# Results for crystals that contain lead: minimum direct gaps

Calculations with PBE0, carried out in VASP, provided the minimum direct gaps of the 13 crystals that contain lead given in the table. The crystal structures were relaxed beforehand with LDA. The column for the mean atomic mass contains no calculated results, since this quantity is determined by the formula.

| crystal | minimum direct gap (eV) | mean atomic mass (u) |
|---|---|---|
| GePbSe3 (Cm) | 0.80 | 103 |
| Si14SnPb (P-42m) | 1.13 | 45 |
| GePbTe2 (R3m) | 1.39 | 134 |
| CsPbBr2Cl (P4/mmm) | 2.77 | 107 |
| CsPbBr2F (P4/mmm) | 3.11 | 104 |
| PbTiO3 (P4mm) | 3.91 | 61 |
| ZrTiPb2O6 (Amm2) | 4.01 | 65 |
| HfTi2Pb3O9 (Cmmm) | 4.02 | 69 |
| HfTi2Pb3O9 (Cm) | 4.50 | 69 |
| HfSn2Pb3O9 (Cmmm) | 4.51 | 79 |
| ZrTi2Pb3O9 (Cm) | 4.52 | 64 |
| SnPbO3 (P4mm) | 4.87 | 75 |
| BaHf2PbO6 (Amm2) | 5.92 | 80 |

With 5.92 eV, BaHf2PbO6 has the largest minimum direct gap of all crystals in the table, whereas the minimum direct gap of GePbSe3 is smallest, at 0.80 eV. The minimum direct gap does not follow the mean atomic mass in any clear way for these crystals. A mean minimum direct gap of 4.53 eV is obtained for the 8 crystals that contain oxygen, compared with 1.84 eV for the rest. For GePbSe3 and CsPbBr2F, nearly identical mean atomic masses (103 u vs 104 u) are accompanied by distinctly different minimum direct gaps (0.80 eV vs 3.11 eV).